**The minimum direct gaps of crystals of two elements**

This table collects 10 crystals of two elements together with their minimum direct gaps. The values come from calculations with GLLB-SC, run in GPAW 26.7.0. The crystal structures themselves come from an earlier relaxation with r2SCAN, a separate method. The mean atomic mass only depends on which atoms are in the formula, so it is not part of the calculated results.

| crystal | mean atomic mass (u) | minimum direct gap (eV) |
|---|---|---|
| MgH2 (rutile) | 8.77 | 8.068 |
| AlN (rock salt) | 20.49 | 8.009 |
| Y2O3 (P-3m1) | 45.16 | 7.697 |
| Ge3N4 (Fd-3m) | 39.13 | 3.578 |
| CsAu (CsCl type) | 164.94 | 3.508 |
| YN (P6_3/mmc) | 51.46 | 2.584 |
| SnS2 (Fd-3m) | 60.94 | 2.519 |
| SiGe (zinc blende) | 50.36 | 2.280 |
| CuBr (zinc blende) | 71.72 | 2.144 |
| WO3 (P4/nmm) | 57.96 | 2.136 |

As a general tendency, the mean atomic mass is lower where the minimum direct gap is larger. CsAu and SiGe go against this. With 3.508 eV, CsAu has the larger minimum direct gap (for SiGe it is 2.280 eV), but the mean atomic mass of CsAu, 164.94 u, is higher than that of SiGe, 50.36 u. The minimum direct gap is almost equal for Ge3N4 (3.578 eV) and CsAu (3.508 eV). Their mean atomic mass, however, differs clearly, with 39.13 u for Ge3N4 and 164.94 u for CsAu. The largest minimum direct gap belongs to MgH2 (8.068 eV), and the smallest to WO3 (2.136 eV).